Below are the densities of states near the Fermi level of 15 crystals of three elements. They come from LDA calculations in PySCF 2.15.1. The crystal structures were relaxed with r2SCAN+rVV10 beforehand. The mean atomic mass is not a calculated result. It follows from the formula.

```
crystal   structure  mean atomic mass (u)  DOS within 0.2 eV of the Fermi level (states/eV per atom)
Hf2Te3Se       P3m1                   136                                                      0.236
CdSnTe2        P4mm                   122                                                      0.371
MoSnTe4        P2/m                   121                                                      0.639
Sn2Te3Se       P3m1                   117                                                      0.525
GeSnTe2        P4mm                   112                                                      0.389
PtMoSe4        P2/m                   101                                                      0.597
MoSnSe4        P2/m                    88                                                      0.582
PdMoSe4        P2/m                    86                                                      0.650
MoPI         P6_3mc                    85                                                      0.302
ReSnS4         P2/m                    72                                                      0.622
WSnS4          P2/m                    72                                                      0.258
MoSnS4         P2/m                    57                                                      0.391
InBN2          P3m1                    38                                                      0.606
ScBN2          P3m1                    21                                                      0.120
CoH2O2        P-3m1                    19                                                      0.907
```

For density of states near the Fermi level, CoH2O2 stands at the top with 0.907 states/eV per atom. ScBN2 stands at the bottom with 0.120 states/eV per atom. We find no clear link between density of states near the Fermi level and mean atomic mass in these crystals.

GeSnTe2 and MoSnS4 have nearly the same density of states near the Fermi level, 0.389 states/eV per atom and 0.391 states/eV per atom. Their mean atomic masses differ clearly: 112 u and 57 u. Consider MoSnS4 0.391 states/eV per atom, MoSnSe4 0.582 states/eV per atom, MoSnTe4 0.639 states/eV per atom. Here one element is replaced by the next one down its group. Each step raises the density of states near the Fermi level.